# Maximum atomic spin moment and maximum shift of a host atom of point defects in crystals that contain nickel

The table below lists the maximum atomic spin moment and maximum shift of a host atom of 7 point defects in crystals that contain nickel. I calculated all values with PBE in Quantum ESPRESSO 7.5.

```
crystal  crystal structure                                      defect  max. spin moment of an atom (μB)  max. shift of a host atom (Å)
MnNi3           Cu3Au type            C interstitial, cell of 33 atoms                             3.238                          0.074
MnNi6O8               R-3m  Ni vacancy (site 2 of 2), cell of 29 atoms                             2.490                          0.158
CoNiCu                P3m1                Ni vacancy, cell of 26 atoms                             1.805                          0.044
RbNiCl3           P6_3/mmc                Ni vacancy, cell of 29 atoms                             1.381                          0.323
Ni                     fcc           Ni interstitial, cell of 28 atoms                             0.751                          0.332
Ni2Cu            CdI2 type                Cu vacancy, cell of 26 atoms                             0.639                          0.042
ZrNi5                F-43m         Ni-on-Zr antisite, cell of 24 atoms                             0.281                          0.065
```

In this table, maximum atomic spin moment and maximum shift of a host atom are not related in any clear way. The maximum atomic spin moment ranges from 0.281 μB for the Ni-on-Zr antisite in ZrNi5 up to 3.238 μB for the C interstitial in MnNi3.